The formation energy and maximum atomic spin moment of 15 crystals of four elements were calculated with PBE in GPAW 26.7.0 and are tabulated below. Mean atomic masses derive from the formulas, not from the calculations.

| crystal | structure | formation energy (eV/atom) | mean atomic mass (u) | max. spin moment of an atom (μB) |
|---|---|---|---|---|
| ZrHfV2O8 | C222 | −2.79 | 42 | 1.012 |
| CoNi2WO6 | R3 | −1.20 | 46 | 2.397 |
| VCo2NiSi2 | Pmc2_1 | −0.45 | 47 | 0.875 |
| K2MnPI | Ima2 | −0.57 | 58 | 4.084 |
| FeCuPt2O4 | C2/m | −0.65 | 72 | 1.384 |
| HfFeCo3Ni3 | P4mm | −0.18 | 73 | 2.840 |
| Fe2Ni8PdPt | Pm | −0.06 | 74 | 2.926 |
| MnFeCo3Pd3 | P4mm | −0.03 | 76 | 3.597 |
| AlCoCuIr | F-43m | −0.24 | 85 | 0.973 |
| LuMnIn2Ni4 | R-3m | −0.22 | 87 | 3.502 |
| Co3Ru3WMo | P3m1 | −0.01 | 95 | 0.343 |
| FeCoCuPb | F-43m | 0.39 | 96 | 2.779 |
| Fe2CoNi2Pt3 | Pmm2 | −0.17 | 109 | 3.026 |
| Co2Ni2PdPt3 | Pmm2 | −0.03 | 116 | 1.954 |
| SrCaCr2Bi4 | P4mm | −0.18 | 133 | 3.426 |

The table shows no clear relation between mean atomic mass and maximum atomic spin moment. The mean atomic mass of Co3Ru3WMo (95 u) is close to that of FeCoCuPb (96 u), while the maximum atomic spin moment is 0.343 μB and 2.779 μB respectively.